Density of states near the Fermi level, mean nearest-neighbour distance and Fermi velocity of crystals of space group P4/mmm

Below you will find 8 crystals of space group P4/mmm, together with their density of states near the Fermi level, mean nearest-neighbour distance and Fermi velocity. These numbers were calculated using the unnamed code and RPBE. The mean atomic mass is included for comparison. It follows from the formula rather than from the calculations.

| crystal | DOS within 0.2 eV of the Fermi level (states/eV per atom) | mean nearest-neighbour distance (Å) | mean atomic mass (u) | mean Fermi velocity (×10⁵ m/s) |
|---|---|---|---|---|
| TiAlCo2 | 0.438 | 2.55 | 48.2 | 3.4 |
| TiAlCu2 | 0.902 | 2.69 | 50.5 | 3.3 |
| Al2NiRu | 0.360 | 2.58 | 53.4 | 5.2 |
| Ti2NiRu | 1.056 | 2.65 | 63.9 | 2.8 |
| TiAlRh2 | 0.853 | 2.67 | 70.2 | 2.9 |
| NiAg2Ru | 1.066 | 2.74 | 93.9 | 2.9 |
| TiAlIr2 | 0.397 | 2.69 | 114.8 | 5.0 |
| NiPt2Ru | 1.419 | 2.66 | 137.5 | 2.5 |

The density of states near the Fermi level ranges from 0.360 states/eV per atom for Al2NiRu up to 1.419 states/eV per atom for NiPt2Ru. The density of states near the Fermi level and the Fermi velocity tend to move in opposite directions in this table, although not without exception. Compared with TiAlRh2, TiAlCu2 has the higher density of states near the Fermi level (0.902 states/eV per atom against 0.853 states/eV per atom), yet its Fermi velocity of 3.3 ×10⁵ m/s is higher than the 2.9 ×10⁵ m/s of TiAlRh2. The series TiAlCo2 0.438 states/eV per atom, TiAlRh2 0.853 states/eV per atom, TiAlIr2 0.397 states/eV per atom changes just one element, going down a group of the periodic table. The density of states near the Fermi level, however, goes up at some steps and down at others.